# Crystals of space group Pmm2: minimum optical phonon frequency, maximum zone-centre phonon frequency without LO shift, shear modulus and formation energy

For 13 crystals of space group Pmm2, the minimum optical phonon frequency, maximum zone-centre phonon frequency without LO shift, shear modulus and formation energy were calculated with r2SCAN using the unnamed plane-wave code, and the results are given below.

```
crystal	min. optical phonon at Γ (cm⁻¹)	max. phonon at Γ, no LO shift (cm⁻¹)	shear modulus (GPa)	formation energy (eV/atom)
CdHgSeS	26	249	14.71	-0.509
MgCdSeS	67	331	17.51	-1.173
In6Sb3AsP2	34	290	25.78	-0.266
Ca2In2O5	81	737	33.91	-2.302
AlTlAsP	64	400	34.33	-0.262
AlGaSbP	83	397	41.78	-0.363
AlCuRh2	107	328	86.09	-0.424
KLaSn2O6	59	761	95.09	-2.370
CuIrW2	81	230	109.40	0.024
AgIrW2	82	222	122.68	0.275
PtIrW2	103	190	191.64	-0.283
VWC2	206	649	195.64	-0.174
NbVN2	262	628	238.83	-1.273
```

The shear modulus ranges from 14.71 GPa for CdHgSeS to 238.83 GPa for NbVN2. Crystals with a higher minimum optical phonon frequency tend to have a higher shear modulus as well.

Against this tendency, the shear modulus of Ca2In2O5 (33.91 GPa) is lower than that of KLaSn2O6 (95.09 GPa), even though the minimum optical phonon frequency of Ca2In2O5 (81 cm⁻¹) is higher than that of KLaSn2O6 (59 cm⁻¹). Averaged over the 4 crystals that contain tungsten, the shear modulus is 154.84 GPa. For the other crystals the average is 65.34 GPa.